# Crystals that contain gold, calculated mean nearest-neighbour distance and transverse speed of sound

For 7 crystals that contain gold, the mean nearest-neighbour distance and transverse speed of sound were calculated with r2SCAN+rVV10, using the unnamed code. The values are given in the table below. It cannot be concluded from these calculations that all of the crystals listed can be made, since some exist only on paper.

```
crystal,mean nearest-neighbour distance (Å),transverse speed of sound (km/s)
AgAu3O2 (R-3m),2.0557,0.753
CsAuO (I4/mmm),2.3459,1.234
Cs4AgAu3O4 (Fmm2),2.3340,1.257
Cs2AgAuO2 (Fmmm),2.3289,1.278
Cs4Ag3AuO4 (Fmm2),2.3361,1.310
Lu3ScAu4Sn4 (P-43m),2.8185,2.156
LuSc3Au4Sn4 (P-43m),2.7917,2.324
```

The lowest transverse speed of sound is obtained for AgAu3O2, with 0.753 km/s, and the highest for LuSc3Au4Sn4, with 2.324 km/s. As a rule, the crystals with the larger mean nearest-neighbour distance are also those with the higher transverse speed of sound.

CsAuO and Cs2AgAuO2 run against this tendency. Although CsAuO has the larger mean nearest-neighbour distance (2.3459 Å, compared with 2.3289 Å for Cs2AgAuO2), its transverse speed of sound of 1.234 km/s is lower than the 1.278 km/s of Cs2AgAuO2. For the 4 crystals that contain silver, the mean transverse speed of sound is 1.149 km/s. For the remaining crystals it is 1.905 km/s.